### A table of maximum atomic spin moment and volume per atom for crystals that contain chlorine

Using VASP with PBE+D3(BJ), we obtained the maximum atomic spin moment and volume per atom of 13 crystals that contain chlorine, listed below.

| crystal | structure | max. spin moment of an atom (μB) | volume per atom (Å³) |
|---|---|---|---|
| TiCl3 | P6_3/mcm | 0.138 | 23.34 |
| ScCuPCl | R3m | 0.235 | 21.09 |
| LiDyPCl | R3m | 4.713 | 21.16 |
| PrBiSe2Cl2 | P4mm | 1.916 | 24.27 |
| MnCl2 | P4_2/nmc | 4.400 | 25.63 |
| ZnCoAsCl | Cm | 2.024 | 21.17 |
| BeCuCl4 | P-4m2 | 0.139 | 20.70 |
| MnZnAsCl | Cm | 4.224 | 23.36 |
| NiICl | R3m | 1.316 | 23.82 |
| VCl2 | C2/m | 2.475 | 20.25 |
| Ca2FeClO3 | P4/nmm | 3.439 | 14.12 |
| TiVCl6 | P-31m | 1.848 | 23.45 |
| CuCl2 | CdI2 type | 0.512 | 19.57 |

The maximum atomic spin moment is largest for LiDyPCl (4.713 μB) and smallest for TiCl3 (0.138 μB). Here the volume per atom and the maximum atomic spin moment appear largely unrelated. The mean maximum atomic spin moment comes to 0.295 μB across the 3 crystals that contain copper, and to 2.649 μB across the others.